### Crystals of space group Cm and their calculated density, maximum zone-centre phonon frequency without LO shift and mean nearest-neighbour distance

For 12 crystals of space group Cm, the density, maximum zone-centre phonon frequency without LO shift and mean nearest-neighbour distance were calculated with PET-OMat-S+D3(BJ), using UPET 0.3.1, and the results are collected in the table.

```
crystal        density (g/cm³)  max. phonon at Γ, no LO shift (cm⁻¹)  mean nearest-neighbour distance (Å)
In3Sb3Te8Se                6.7                                 164.4                               2.9338
Sn4Se3S5                   5.0                                 313.7                               2.6214
ZrHf3Se3S5                 6.2                                 324.7                               2.5718
ZrSiGeN4                   5.3                                 963.1                               1.8462
W4TeSe6S                   9.3                                 390.2                               2.5193
GaInSeS                    5.1                                 301.3                               2.4458
ZrHf3SeS7                  5.9                                 336.7                               2.5488
In2Sb2Te3S3                5.9                                 270.9                               2.7161
Sc2BiSbTe2Se4              6.2                                 246.0                               2.7949
WMoTe4                     9.0                                 277.2                               2.7176
Zn4Te3S                    5.4                                 271.7                               2.4890
Sc2AlIn2N5                 6.2                                 633.6                               2.1736
```

The maximum zone-centre phonon frequency without LO shift and the mean nearest-neighbour distance move mostly in opposite directions: a higher maximum zone-centre phonon frequency without LO shift usually goes with a smaller mean nearest-neighbour distance. The tendency does not hold for Sn4Se3S5 compared with Zn4Te3S. With 313.7 cm⁻¹ its maximum zone-centre phonon frequency without LO shift is higher than the 271.7 cm⁻¹ of Zn4Te3S, while its mean nearest-neighbour distance of 2.6214 Å is larger than 2.4890 Å. Likewise, the maximum zone-centre phonon frequency without LO shift of ZrHf3SeS7 is higher than that of GaInSeS, with 336.7 cm⁻¹ against 301.3 cm⁻¹, while the mean nearest-neighbour distance of ZrHf3SeS7 is larger, at 2.5488 Å against 2.4458 Å. The mean nearest-neighbour distance spans from 1.8462 Å for ZrSiGeN4 to 2.9338 Å for In3Sb3Te8Se.